For 16 crystals of three elements, the effective electron mass and band gap were calculated with EV93, using VASP, and are collected in the table that follows. It should be mentioned that the crystal structures had been relaxed with r2SCAN before these values were calculated.

| crystal | electron mass (mₑ) | band gap (eV) |
|---|---|---|
| TiRuO3 (R3c) | 1.53 | 0.550 |
| Ca4Cl5F3 (Pm) | 1.26 | 5.371 |
| LiYS2 (I-42d) | 0.95 | 3.446 |
| WSeO6 (R-3) | 0.87 | 1.650 |
| BaBe2P2 (I4/mmm) | 0.53 | 0.500 |
| Ca3Ta2O8 (R-3m) | 0.50 | 4.855 |
| BaBe2As2 (I4/mmm) | 0.50 | 0.314 |
| LiGaS2 (I-42d) | 0.50 | 3.713 |
| Sr3Ta2O8 (R-3m) | 0.47 | 4.966 |
| TiSiC2 (P6_3mc) | 0.43 | 1.139 |
| Li2GeSe3 (Imm2) | 0.40 | 1.007 |
| HfSiC2 (P6_3mc) | 0.36 | 1.300 |
| Ca4As2O (I4/mmm) | 0.30 | 1.403 |
| ZrSiC2 (P6_3mc) | 0.25 | 0.909 |
| Ca4Bi2O (I4/mmm) | 0.22 | 0.887 |
| MgHgTe2 (I-42d) | 0.13 | 1.246 |

Of the crystals in the table, Ca4Cl5F3 has the largest band gap, at 5.371 eV, and BaBe2As2 the smallest, at 0.314 eV. No clear tendency links the effective electron mass with the band gap in this set of crystals.